### Effective electron mass and minimum direct gap of crystals that contain aluminium: Calculated Values

The table lists the effective electron mass and minimum direct gap of 9 crystals that contain aluminium, calculated with PBE+D3(BJ) in VASP.

```
crystal,structure,electron mass (mₑ),minimum direct gap (eV)
Cs2NaAlCl6,Fm-3m,0.4,4.112
LiAlBr4,P-4m2,0.2,0.722
AlGaB2N4,Pmm2,0.5,2.805
AlInSe3,Cm,0.4,1.254
AlCuBr2Cl2,Cm,0.4,1.592
ZnAl2P2I2,Fmm2,0.3,1.376
AlB7P8,Fmm2,0.3,0.721
Al3Ga5S8,P3m1,0.7,2.032
Al3BN4,Cmc2_1,0.6,3.895
```

Where the effective electron mass is larger, the minimum direct gap is usually larger too. The tendency fails for Al3Ga5S8 and Cs2NaAlCl6. Although Al3Ga5S8 has the larger effective electron mass, 0.7 mₑ against 0.4 mₑ, its minimum direct gap of 2.032 eV is smaller than the 4.112 eV of Cs2NaAlCl6. The largest minimum direct gap in the table belongs to Cs2NaAlCl6, at 4.112 eV, and the smallest to AlB7P8, at 0.721 eV.